I calculated the density of states near the Fermi level and volume per atom for 12 crystals that contain nickel with revPBE, using SIESTA, and list the results below. The mean atomic mass is not a calculated result but follows directly from the formula.

| crystal | DOS within 0.2 eV of the Fermi level (states/eV per atom) | mean atomic mass (u) | volume per atom (Å³) |
|---|---|---|---|
| Ni2PtIrSi4 (Pm) | 0.28 | 77.1 | 13.9 |
| NiPt3Si4 (Pm) | 0.30 | 94.5 | 14.8 |
| Ni3PdSi3Ge (Pm) | 0.32 | 54.9 | 13.6 |
| NiIrRuSi6 (Imm2) | 0.36 | 57.8 | 15.0 |
| CoNiRuSi6 (Imm2) | 0.41 | 43.0 | 14.0 |
| AlNi (R-3m) | 0.42 | 42.8 | 12.7 |
| LaNiPtSi2 (I4mm) | 0.46 | 89.8 | 17.9 |
| Ni3Cu2AgGe2 (Pmm2) | 0.71 | 69.5 | 13.3 |
| Ni2AuPb (Heusler) | 0.78 | 130.4 | 15.8 |
| NiW3 (Cu3Au type) | 0.81 | 152.6 | 15.1 |
| Ni5CuSb2 (Amm2) | 0.91 | 75.1 | 13.8 |
| Ni5CuBi2 (Amm2) | 1.13 | 96.9 | 15.4 |

At the top end of volume per atom is LaNiPtSi2 with 17.9 Å³. At the bottom end is AlNi with 12.7 Å³. On the whole, the volume per atom rises with the mean atomic mass, though not for every pair.

The tendency does not hold for Ni2PtIrSi4 and NiIrRuSi6. Although Ni2PtIrSi4 has the higher mean atomic mass, 77.1 u compared with 57.8 u, its volume per atom of 13.9 Å³ is smaller than the 15.0 Å³ of NiIrRuSi6. I see the same kind of exception when comparing Ni3Cu2AgGe2 with CoNiRuSi6. The mean atomic mass of Ni3Cu2AgGe2 is higher, 69.5 u against 43.0 u, yet the volume per atom of Ni3Cu2AgGe2 is smaller, 13.3 Å³ against 14.0 Å³ for CoNiRuSi6. Among the 3 entries that contain platinum, the volume per atom averages 15.5 Å³. The remaining crystals average 14.3 Å³.